Crystals of space group Amm2: net spin moments per atom

For 18 crystals of space group Amm2, the net spin moments per atom were computed at the r2SCAN level with VASP 6.6.1. The table gives the results. Before these calculations, all structures were relaxed with a different method, PBE+U. The mean atomic mass is not a result of the calculations. It follows directly from the formula.

| crystal | mean atomic mass (u) | net moment per atom (μB) |
|---|---|---|
| Cr2O3F | 28 | 0.833 |
| Mn2CoO5 | 31 | 0.750 |
| V3FeO6F2 | 29 | 0.736 |
| CaMn2SnO6 | 36 | 0.714 |
| V3MnO6F2 | 28 | 0.667 |
| V7FeO12F4 | 28 | 0.625 |
| V4Cr2O9F3 | 28 | 0.611 |
| Ca2LaMn4O8 | 38 | 0.573 |
| Sr3LaMn2O8 | 46 | 0.499 |
| Rb4FeCu3F12 | 41 | 0.202 |
| K4FeCu3F12 | 32 | 0.199 |
| Ba5Cr4MoO15 | 49 | 0.181 |
| Sr6V3MnO14 | 40 | 0.166 |
| CdNi7O8 | 41 | 0.125 |
| CsCo4Ag3F12 | 46 | 0.000 |
| CaV2PbO6 | 45 | 0.000 |
| KMn4Ag3F12 | 41 | 0.000 |
| TaNbCr2O8 | 42 | 0.000 |

In most pairs of crystals, the one with the larger net spin moment per atom has the lower mean atomic mass. Sr3LaMn2O8 and CdNi7O8 go against this tendency. Sr3LaMn2O8 has the larger net spin moment per atom (0.499 μB against 0.125 μB), yet its mean atomic mass, 46 u, is higher than that of CdNi7O8, 41 u. Ba5Cr4MoO15 and KMn4Ag3F12 do not follow the tendency either. Ba5Cr4MoO15 reaches the larger net spin moment per atom of the two (0.181 μB against 0.000 μB), yet its mean atomic mass (49 u) is higher than that of KMn4Ag3F12 (41 u). Averaged over the 14 crystals that contain oxygen, the net spin moment per atom is 0.463 μB. The remaining crystals average 0.100 μB. Rb4FeCu3F12 and K4FeCu3F12 nearly match in net spin moment per atom (0.202 μB and 0.199 μB). In mean atomic mass they are clearly apart, with 41 u for Rb4FeCu3F12 and 32 u for K4FeCu3F12.